# Crystals of two elements: band gaps

Using GPAW with PBE+D3, we calculated the band gaps for 12 crystals of two elements. The table shows what came out. All structures used here had first been relaxed with PBE. Unlike the other columns, the mean atomic mass is not calculated here but taken from the formula.

```json
[
  {"crystal": "HgTe", "structure": "zinc blende", "mean atomic mass (u)": 164.1, "band gap (eV)": 0.00},
  {"crystal": "CdTe", "structure": "zinc blende", "mean atomic mass (u)": 120.0, "band gap (eV)": 0.58},
  {"crystal": "InAs", "structure": "zinc blende", "mean atomic mass (u)": 94.9, "band gap (eV)": 0.00},
  {"crystal": "LiIn2", "structure": "CdI2 type", "mean atomic mass (u)": 78.9, "band gap (eV)": 0.00},
  {"crystal": "InN", "structure": "rock salt", "mean atomic mass (u)": 64.4, "band gap (eV)": 0.00},
  {"crystal": "Li3Bi", "structure": "P6_3/mmc", "mean atomic mass (u)": 57.4, "band gap (eV)": 0.42},
  {"crystal": "In2O3", "structure": "Ia-3", "mean atomic mass (u)": 55.5, "band gap (eV)": 0.94},
  {"crystal": "SnO2", "structure": "Pbcn", "mean atomic mass (u)": 50.2, "band gap (eV)": 0.75},
  {"crystal": "LiCu2", "structure": "CdI2 type", "mean atomic mass (u)": 44.7, "band gap (eV)": 0.00},
  {"crystal": "CuP2", "structure": "P2_1/c", "mean atomic mass (u)": 41.8, "band gap (eV)": 0.84},
  {"crystal": "AlN", "structure": "P6_3/mmc", "mean atomic mass (u)": 20.5, "band gap (eV)": 3.22},
  {"crystal": "SiO2", "structure": "I-4", "mean atomic mass (u)": 20.0, "band gap (eV)": 5.66}
]
```

The mean atomic mass and the band gap mostly move in opposite directions here. Not every pair fits. CdTe has a mean atomic mass of 120.0 u and LiCu2 one of 44.7 u, so the mean atomic mass of CdTe is higher, but the band gap of CdTe is larger: 0.58 eV, compared with 0.00 eV for LiCu2. Averaged over the 3 crystals that contain oxygen, the band gap is 2.45 eV. For the rest it is 0.56 eV.